The table below gives the lattice parameter a, Poisson's ratio and density of 6 crystals with the cubic perovskite structure, all calculated with PBE+U in VASP.

| crystal | a (Å) | Poisson's ratio | density (g/cm³) |
|---|---|---|---|
| TiSnO3 | 3.97 | 0.28 | 5.71 |
| HfSnO3 | 4.14 | 0.29 | 8.09 |
| ZrSnO3 | 4.17 | 0.30 | 5.90 |
| CsMgF3 | 4.25 | 0.26 | 4.64 |
| CsMnF3 | 4.40 | 0.29 | 4.78 |
| CsCaF3 | 4.58 | 0.26 | 3.97 |

- Along TiSnO3 0.28, ZrSnO3 0.30, HfSnO3 0.29, where only one element moves down a group, the Poisson's ratio does not change in one direction.
- In most cases, the crystal with the higher Poisson's ratio also has the higher density.
- Not every pair follows the tendency. ZrSnO3 has a higher Poisson's ratio than HfSnO3 (0.30 against 0.29), yet its density of 5.90 g/cm³ is lower than the 8.09 g/cm³ of HfSnO3.